Crystals of space group P4/mmm, elastic constant C33, elastic constant C13 and minimum optical phonon frequency

This entry collects 11 crystals of space group P4/mmm. For each one I list the elastic constant C33, elastic constant C13 and minimum optical phonon frequency, calculated in VASP at the LDA level.

```
crystal    C33 (GPa)  C13 (GPa)  min. optical phonon at Γ (cm⁻¹)
Cd2SeS        147.03      54.31                               42
TiSnPb2O6     320.70     120.77                             −182
Li5ScTeN2     159.51      18.62                              108
NbAlPb2O6     320.52     125.58                              −85
TiTaW2Mo4     480.01     181.31                              119
Pb2SeS        156.16      13.76                               25
Ba2ZrPbO6     296.78      82.54                              −34
BaCaHf2O6     395.53      81.61                             −143
TlAg           78.61      71.93                               82
La2ScAlO6     397.66     106.65                             −136
IrRu          642.04     260.91                              159
```

The minimum optical phonon frequency does not follow the elastic constant C13 in any obvious way here. The minimum optical phonon frequency runs from −182 cm⁻¹ for TiSnPb2O6 up to 159 cm⁻¹ for IrRu. Reading the phonon table, keep in mind that I give imaginary frequencies with a minus sign. Each of these means the structure is not stable in the form I computed. I should keep in mind that some of these crystals are only hypothetical. The calculations say nothing about whether they can be made.